The gap between filled and empty levels and maximum atomic spin moment given here for 6 point defects in crystals that contain copper come from r2SCAN+rVV10 calculations in the unnamed plane-wave code.

```
crystal  crystal structure                      defect  gap between filled and empty levels (eV)  max. spin moment of an atom (μB)
AlCuO2            P6_3/mmc  Fe-doped, cell of 32 atoms                                      0.00                               2.8
CrCuS2                 R3m  Sn-doped, cell of 28 atoms                                      0.00                               2.7
GaCuO2              Pna2_1  Pb-doped, cell of 32 atoms                                      0.05                               0.3
CuSbS2                Pnma  Mn-doped, cell of 32 atoms                                      0.00                               4.2
CuInS2               I-42d  Ru-doped, cell of 40 atoms                                      0.12                               1.9
CuSiO3                Pmma                    12.5% Sn                                      1.16                               0.7
```

Where the maximum atomic spin moment is larger, the gap between filled and empty levels is mostly smaller. Ru-doped CuInS2 and Pb-doped GaCuO2 run against the tendency. Ru-doped CuInS2 has the larger maximum atomic spin moment, 1.9 μB against 0.3 μB, yet the larger gap between filled and empty levels, 0.12 eV against 0.05 eV.